## Worked example: the density, formation energy and volume per atom of crystals that contain aluminium

For 8 crystals that contain aluminium, the density, formation energy and volume per atom were computed with LDA. The program used was SIESTA 5.4.2. The table summarises the results.

| crystal | structure | density (g/cm³) | formation energy (eV/atom) | volume per atom (Å³) |
|---|---|---|---|---|
| CdAl2O4 | spinel | 5.3 | -2.96 | 10.3 |
| GaAlN2 | Pmn2_1 | 4.8 | -1.44 | 10.7 |
| Al4NiPtRu2 | R-3m | 9.2 | -0.81 | 12.7 |
| TaCrAl10 | P312 | 4.7 | -0.14 | 14.8 |
| AlGaIn2Sb4 | R3m | 5.4 | -0.10 | 31.2 |
| Al5AuW2 | P4/mmm | 9.7 | -0.09 | 15.0 |
| TiAl5 | P-3m1 | 3.2 | -0.08 | 15.8 |
| AlBAs2 | Cm | 4.2 | 0.11 | 18.6 |

Of the crystals in the table, AlGaIn2Sb4 has the largest volume per atom, 31.2 Å³, and CdAl2O4 has the smallest, 10.3 Å³. The table suggests a connection between volume per atom and formation energy. Crystals with a larger volume per atom usually show a higher formation energy as well. Not every crystal fits this picture. For AlGaIn2Sb4 the volume per atom is 31.2 Å³, which is larger than the 15.8 Å³ of TiAl5, but for TiAl5 the formation energy is -0.08 eV/atom, and that of AlGaIn2Sb4, -0.10 eV/atom, is lower.